## Calculated mean nearest-neighbour distance and degree of spin polarisation near the Fermi level of crystals of space group I4_1/amd

For 8 crystals of space group I4_1/amd, the mean nearest-neighbour distance and degree of spin polarisation near the Fermi level were calculated with PBE using VASP and are given below. Unlike the other columns, the mean atomic mass comes directly from the formula, not from the calculations.

| crystal | mean nearest-neighbour distance (Å) | mean atomic mass (u) | degree of spin polarisation (%) |
|---|---|---|---|
| NiPt | 2.6452 | 126.9 | 55.8 |
| CoCu | 2.5135 | 61.2 | 67.1 |
| FeCu | 2.5357 | 59.7 | 53.7 |
| FeNi | 2.5126 | 57.3 | 70.0 |
| NaCeO2 | 2.4157 | 48.8 | 97.5 |
| MnZnO2 | 2.1788 | 38.1 | 71.8 |
| FeB | 1.9680 | 33.3 | 67.7 |
| VO2 | 1.9249 | 27.6 | 98.9 |

In most cases, the mean nearest-neighbour distance is smaller where the degree of spin polarisation near the Fermi level is higher. The trend does not hold for NaCeO2 and FeB. Although the degree of spin polarisation near the Fermi level of NaCeO2 is higher (97.5 % versus 67.7 %), its mean nearest-neighbour distance, 2.4157 Å, is larger than that of FeB, 1.9680 Å. At the extremes of degree of spin polarisation near the Fermi level lie VO2, with 98.9 %, and FeCu, with 53.7 %. The degree of spin polarisation near the Fermi level of CoCu, 67.1 %, is close to that of FeB, 67.7 %. Their mean nearest-neighbour distances, 2.5135 Å and 1.9680 Å, are not.